### Computed outward shift of the neighbours and maximum shift of a host atom of point defects in crystals that contain hafnium

Here are the calculated outward shift of the neighbours and maximum shift of a host atom for 8 point defects in crystals that contain hafnium, obtained with SevenNet-0+D3(BJ) in SevenNet.

```
crystal,crystal structure,defect,mean outward shift of neighbours (Å),max. shift of a host atom (Å)
Hf3SeS5,P3m1,"S vacancy (site 2 of 5), cell of 35 atoms",0.1,0.121
HfTiS4,P-3m1,"Ti-on-Hf antisite, cell of 24 atoms",-0.1,0.069
Hf2BrN2Cl,R3m,"N vacancy (site 2 of 2), cell of 23 atoms",0.0,0.128
ZrHfTi2O8,I-4m2,"Hf-on-Ti antisite (site 2 of 2), cell of 36 atoms",0.1,0.110
ZrHfO4,I4_1/a,"Zr vacancy, cell of 23 atoms",0.2,0.350
SrHfO3,Pnma,"O vacancy (site 1 of 2), cell of 39 atoms",0.0,0.148
Hf2PtS6,P-3m1,"Pt vacancy, cell of 35 atoms",-0.2,0.748
HfSnO4,Cmmm,"Sn-on-Hf antisite, −0.75% biaxial strain in the (001) plane, cell of 24 atoms",0.0,0.010
```

Of the crystals in the table, the Pt vacancy in Hf2PtS6 has the largest maximum shift of a host atom, 0.748 Å, and the Sn-on-Hf antisite in HfSnO4 the smallest maximum shift of a host atom, 0.010 Å. Across these crystals, the maximum shift of a host atom says little about the outward shift of the neighbours.